## Band gap and electron affinity for films that contain oxygen

This table collects 13 films that contain oxygen together with their band gap and electron affinity. The values come from calculations with LDA, run in CP2K 2026.2. Before these calculations, the crystal structures had been relaxed with a different method, PBEsol.

| crystal | crystal structure | film | band gap (eV) | electron affinity (eV) |
|---|---|---|---|---|
| Cd2SnO4(010) | Pbam | 14.9 Å | 0.5 | 5.802 |
| Ag2O(111) | Pn-3m | 10.9 Å | 0.3 | 5.100 |
| AlInCu2O4(10-10) | P-3m1 | 13.3 Å | 0.3 | 4.961 |
| TiO2(010) | P2_1/c | 7.3 Å | 1.8 | 4.212 |
| ZrTiO4(100) | C2/m | 18.2 Å | 3.2 | 4.196 |
| ScIn2Cu3O6(010) | C2/m | 9.8 Å | 0.6 | 4.184 |
| Sc2SeSO(11-20) | P6_3mc | 7.1 Å | 1.6 | 3.555 |
| Na3VO4(100) | I-42m | 12.5 Å | 2.2 | 3.296 |
| ZrSO(001) | P2_13 | 11.4 Å | 1.8 | 3.230 |
| La2MgTiO6(010) | P2_1/c | 11.1 Å | 2.9 | 3.172 |
| Mg2ZnO3(010) | Immm | 4.2 Å | 2.2 | 3.087 |
| AlHO2(010) | Pnma | 7.1 Å | 3.9 | 2.914 |
| CaMgO4(001) | P2_1/c | 7.7 Å | 2.9 | 1.847 |

Crystals with a larger electron affinity mostly have a smaller band gap. Here is one case that does not fit: the electron affinity is 4.196 eV for ZrTiO4(100) and 3.230 eV for ZrSO(001), while the band gap is 3.2 eV for ZrTiO4(100) and 1.8 eV for ZrSO(001), so ZrTiO4(100) has the larger band gap of the two. A similar electron affinity does not mean a similar band gap: ZrTiO4(100) and ScIn2Cu3O6(010) have 4.196 eV and 4.184 eV, but 3.2 eV and 0.6 eV.